## Debye temperature and longitudinal speed of sound across crystals of three elements

We now look at 9 crystals of three elements. Their Debye temperature and longitudinal speed of sound, as given below, come from AM05 calculations carried out in SIESTA.

| crystal | structure | elastic Debye temperature (K) | longitudinal speed of sound (km/s) |
|---|---|---|---|
| BaNbO3 | cubic perovskite | 537 | 6.9 |
| MgIn2O4 | spinel | 443 | 6.0 |
| LiAlSn | half-Heusler | 351 | 4.9 |
| YGaN2 | P-4m2 | 339 | 5.7 |
| ReTeS | F-43m | 268 | 3.9 |
| Sn5Te4S | I4/mmm | 228 | 3.8 |
| Hg3SeS2 | Imm2 | 177 | 3.5 |
| Hg2SeS | P-4m2 | 136 | 3.2 |
| CsK3Au4 | Im-3m | 119 | 2.0 |

Among these crystals, BaNbO3 has the highest longitudinal speed of sound, at 6.9 km/s, and CsK3Au4 the lowest longitudinal speed of sound, at 2.0 km/s. Crystals with a higher longitudinal speed of sound mostly have a higher Debye temperature as well, although this is a tendency rather than a strict rule.

An exception appears with YGaN2 and LiAlSn. The Debye temperature of YGaN2 is lower (339 K, against 351 K for LiAlSn), even though YGaN2 has the higher longitudinal speed of sound (5.7 km/s, against 4.9 km/s). The 4 crystals that contain sulfur have a mean longitudinal speed of sound of 3.6 km/s, while the others have a mean of 5.1 km/s.